# Elastic constant C33, maximum zone-centre phonon frequency without LO shift and shear modulus of crystals of space group P3m1

For 13 crystals of space group P3m1 I calculated elastic constant C33, maximum zone-centre phonon frequency without LO shift and shear modulus with MACE-MPA-0. The runs were done in MACE, and the results are in the table. The mean atomic mass is not a calculated result. It follows directly from the formula.

| crystal | mean atomic mass (u) | C33 (GPa) | max. phonon at Γ, no LO shift (cm⁻¹) | shear modulus (GPa) |
|---|---|---|---|---|
| ZrNbSnO6 | 44.31 | 185.15 | 609 | 69.49 |
| ScAlInN3 | 38.13 | 395.06 | 615 | 109.42 |
| TaMo7N8 | 60.29 | 776.50 | 635 | 164.53 |
| CaAlCuSb2 | 74.83 | 54.07 | 291 | 18.62 |
| NbAlCO | 36.97 | 337.85 | 716 | 28.76 |
| Ta3Nb3CN2 | 95.73 | 470.95 | 566 | 78.27 |
| TaCo3Ru2 | 93.31 | 353.06 | 249 | 71.31 |
| Co11Pd3 | 69.11 | 358.68 | 259 | 88.44 |
| ZrTaCN | 74.55 | 517.65 | 642 | 152.35 |
| Fe2CoNi | 57.33 | 319.18 | 231 | 48.65 |
| Zn3CuO4 | 40.46 | 183.45 | 491 | 31.04 |
| Al3NiCuPt | 66.38 | 276.20 | 316 | 34.17 |
| Hg2SeS | 128.05 | 75.41 | 219 | 12.89 |

The highest shear modulus in the table belongs to TaMo7N8 (164.53 GPa), the lowest to Hg2SeS (12.89 GPa). As a rule, shear modulus and elastic constant C33 go up together here: a higher shear modulus mostly comes with a higher elastic constant C33. ZrNbSnO6 goes against this: its shear modulus is higher than that of NbAlCO (69.49 GPa against 28.76 GPa), yet its elastic constant C33 is lower (185.15 GPa against 337.85 GPa). Mean shear modulus: 126.14 GPa for the 4 crystals that contain nitrogen, 44.82 GPa for the remaining ones.